## Molybdenum vacancies in crystals that contain sulfur: maximum shift of a host atom and outward shift of the neighbours

The table lists 9 molybdenum vacancies in crystals that contain sulfur with their maximum shift of a host atom and outward shift of the neighbours. I calculated all values with rev-vdW-DF2 in VASP.

```
crystal    crystal structure                                               defect  max. shift of a host atom (Å)  mean outward shift of neighbours (Å)
W2Mo2Se7S                 Pm          Mo vacancy (next to 6 Se), cell of 23 atoms                           0.49                                 -0.01
Mo2TeSe2S               P3m1  Mo vacancy (next to 3 S and 3 Se), cell of 23 atoms                           0.13                                  0.01
TiMoS4                   R3m                         Mo vacancy, cell of 23 atoms                           0.61                                  0.08
Mo2Te3S                 P3m1  Mo vacancy (next to 3 S and 3 Te), cell of 23 atoms                           0.16                                 -0.02
WMo3Te4S4                 Pm           Mo vacancy (site 3 of 3), cell of 23 atoms                           0.39                                 -0.06
Mo4Te7S                 P3m1           Mo vacancy (site 4 of 4), cell of 35 atoms                           0.21                                  0.06
WMo3Te7S                P3m1           Mo vacancy (site 3 of 3), cell of 35 atoms                           0.10                                 -0.08
WMo2Se2S4               P3m1           Mo vacancy (next to 6 S), cell of 35 atoms                           0.06                                  0.01
MoSeS                  P-6m2           Mo vacancy (next to 6 S), cell of 23 atoms                           0.05                                  0.02
```

Across this table, knowing the outward shift of the neighbours says little about the maximum shift of a host atom. I find the largest maximum shift of a host atom for the Mo vacancy in TiMoS4 (0.61 Å) and the smallest for the Mo vacancy in MoSeS (0.05 Å).